Calculated formation energy and band gap for crystals of space group P6_3mc that contain selenium

The rows hold 10 crystals of space group P6_3mc that contain selenium. Their formation energy and band gap are calculated values, obtained with PBE in VASP. Mean atomic masses follow from the formulas. They are not results of the calculations.

| crystal | mean atomic mass (u) | formation energy (eV/atom) | band gap (eV) |
|---|---|---|---|
| Hg2SeS | 128.05 | −0.1539 | 0.000 |
| Cd3Te2Se | 111.90 | −0.4954 | 0.259 |
| Cs6ZnSe4 | 107.16 | −1.0571 | 1.459 |
| ZnHgSe2 | 105.98 | −0.4187 | 0.000 |
| Cd2SeS | 83.96 | −0.6192 | 0.651 |
| ZnCdSe2 | 83.93 | −0.6391 | 0.612 |
| Cs3K3ZnSe4 | 81.57 | −1.0532 | 1.615 |
| MgZnSe2 | 61.91 | −0.9665 | 1.542 |
| Zn2SeS | 60.45 | −0.7410 | 1.352 |
| K6ZnSe4 | 55.99 | −1.0850 | 1.691 |

Formation energy and band gap run in opposite directions, as a rule. A higher formation energy mostly comes with a smaller band gap. Compare Cd2SeS with ZnCdSe2. The formation energy is −0.6192 eV/atom for Cd2SeS and −0.6391 eV/atom for ZnCdSe2. The band gap is 0.651 eV and 0.612 eV. So Cd2SeS has the higher formation energy and yet the larger band gap.

With PBE, expect band gaps that are usually too small compared with measurement.